### Calculated band gap and ionisation energy of films that contain mercury

Below are the calculated band gap and ionisation energy of 12 films that contain mercury. All values come from PBE calculations in VASP 6.6.1.

\begin{tabular}{lrrrr}
\hline
crystal & crystal structure & film & band gap (eV) & ionisation energy (eV) \\
\hline
Cd3HgSe2S2(010) & Cm & 4.3 Å & 2.00 & 5.91 \\
Mg2CdHgTe4(010) & Cm & 7.0 Å & 1.63 & 5.42 \\
MgHgTeSe(11-20) & R3m & 11.2 Å & 1.12 & 5.31 \\
ZnHg4S5(11-20) & R3m & 6.2 Å & 1.09 & 5.72 \\
CdHgTeSe(11-20) & R3m & 9.1 Å & 0.95 & 5.31 \\
Sr3Hg2PbCl12(11-20) & – & 8 Å, Hg at the surface & 2.31 & 6.41 \\
CdHg4TeSe4(010) & Imm2 & 6.7 Å & 0.60 & 5.17 \\
Zn2Hg2TeSe2S(11-20) & R3m & 4.3 Å & 1.67 & 5.61 \\
HgTe(110) & zinc blende & 11.7 Å & 0.35 & 4.91 \\
CdHg4Se5(100) & I-4m2 & 4.4 Å & 1.20 & 5.46 \\
HgCdTe2(11-20) & R3m & 7.1 Å & 0.99 & 5.12 \\
Hg3TeSe2(010) & Imm2 & 13.6 Å & 0.20 & 5.16 \\
\hline
\end{tabular}

In general, the band gap is larger where the ionisation energy is higher. ZnHg4S5(11-20) does not follow this tendency: its ionisation energy is higher than that of Mg2CdHgTe4(010) (5.72 eV compared with 5.42 eV), yet its band gap is smaller (1.09 eV compared with 1.63 eV).